We calculated the transverse speed of sound and volume per atom for 11 crystals that contain rubidium using MACE-MPA-0 in MACE, and the results are gathered in the table. No calculation is behind the mean atomic mass. It is fixed by the composition given in the formula.

```
crystal       structure  transverse speed of sound (km/s)  volume per atom (Å³)  mean atomic mass (u)
Rb3KSn2I12           P1                             0.745                45.978                   114
Cs3RbPb4Br12         Pm                             1.069                40.227                   114
RbBiSe2            R-3m                             1.751                33.086                   113
Rb2Pd3Te4          Fddd                             1.006                31.964                   111
CsRbCa2Y2Te6       Amm2                             1.371                40.707                   103
CsRbICl            P4mm                             1.120                49.476                    95
Rb2SeBr6          Fm-3m                             1.142                35.905                    81
Rb2PtH4          I4/mmm                             1.364                21.043                    53
RbF            P6_3/mmc                             1.279                27.864                    52
CsRbK2Nb4O12     I4/mmm                             4.441                13.771                    43
CsRbAl2As2O7       Imm2                             2.335                19.002                    41
```

There is a general tendency for a higher transverse speed of sound to go with a lower mean atomic mass. Do not expect it to hold for every pair. The trend does not hold for RbBiSe2 compared with Rb2SeBr6. Although RbBiSe2 has the higher transverse speed of sound, 1.751 km/s against 1.142 km/s, its mean atomic mass of 113 u is higher than the 81 u of Rb2SeBr6. The transverse speed of sound spans a range from 0.745 km/s for Rb3KSn2I12 up to 4.441 km/s for CsRbK2Nb4O12, which mark the lowest and highest values in the set.

Keep in mind that such calculations say nothing about whether each of these crystals can actually be made. Some are known only from calculations.